## Values of density of states near the Fermi level and minimum optical phonon frequency for a set of crystals of two elements

Each row of the table is one of 12 crystals of two elements. The density of states near the Fermi level and minimum optical phonon frequency are given for each. The calculations used vdW-DF-cx and were run in VASP 6.6.1.

| crystal | DOS within 0.2 eV of the Fermi level (states/eV per atom) | min. optical phonon at Γ (cm⁻¹) |
|---|---|---|
| TaN (WC type) | 0.03 | 531.94 |
| NbN (WC type) | 0.11 | 525.21 |
| TiB2 (P6/mmm) | 0.13 | 519.29 |
| MoN (WC type) | 0.54 | 507.57 |
| HfB2 (P6/mmm) | 0.10 | 446.73 |
| TaB2 (P6/mmm) | 0.33 | 411.36 |
| MnB2 (P6/mmm) | 0.32 | 393.39 |
| Ti3Sn (Cu3Au type) | 1.47 | 164.67 |
| Ti3Cu (Cu3Au type) | 1.67 | 148.44 |
| Ti3Au (Cu3Au type) | 1.60 | 148.42 |
| RuMo (WC type) | 0.90 | 136.21 |
| NiTe (NiAs type) | 0.60 | 101.33 |

Start with the extremes. TaN has the highest minimum optical phonon frequency in the table, at 531.94 cm⁻¹. NiTe has the lowest, at 101.33 cm⁻¹. The minimum optical phonon frequency and the density of states near the Fermi level tend to move in opposite directions in this table. A crystal with a higher minimum optical phonon frequency will most often have a lower density of states near the Fermi level. A few may break the pattern. The trend does not hold for every pair. Compare Ti3Cu with NiTe. The minimum optical phonon frequency of Ti3Cu is 148.44 cm⁻¹, that of NiTe is 101.33 cm⁻¹. But the density of states near the Fermi level of Ti3Cu is higher, at 1.67 states/eV per atom against 0.60 states/eV per atom. Split the table in two. The 3 crystals that contain nitrogen have a mean minimum optical phonon frequency of 521.57 cm⁻¹. The others have a mean of 274.43 cm⁻¹.